This table holds calculated values of the effective electron mass, effective hole mass, band gap and mean nearest-neighbour distance for 6 crystals that contain oxygen. The calculations were done in CP2K at the PBE level.

\begin{tabular}{lrrrr}
\hline
crystal & electron mass (mₑ) & hole mass (mₑ) & band gap (eV) & mean nearest-neighbour distance (Å) \\
\hline
CaMgO2 (R-3m) & 0.4 & 0.909 & 4.06 & 2.257 \\
GaInBi2O6 (R3) & 0.4 & 1.291 & 1.61 & 2.135 \\
SnPO3 (P2\_1/c) & 1.2 & 1.573 & 3.81 & 1.679 \\
HfAg2MoO6 (R-3) & 0.5 & 2.056 & 0.92 & 2.055 \\
AlInCu2W4O16 (C2) & 1.7 & 2.943 & 0.90 & 1.886 \\
SiCO4 (I-4) & 1.6 & 3.547 & 7.82 & 1.440 \\
\hline
\end{tabular}

The mean nearest-neighbour distance ranges from 1.440 Å for SiCO4 up to 2.257 Å for CaMgO2. There is a general tendency for the mean nearest-neighbour distance to be smaller in crystals whose effective hole mass is larger. Not every pair follows this. Although HfAg2MoO6 has a larger effective hole mass than SnPO3 (2.056 mₑ against 1.573 mₑ), its mean nearest-neighbour distance is larger (2.055 Å against 1.679 Å). The band gaps given here come from PBE, which usually yields smaller values than measurement.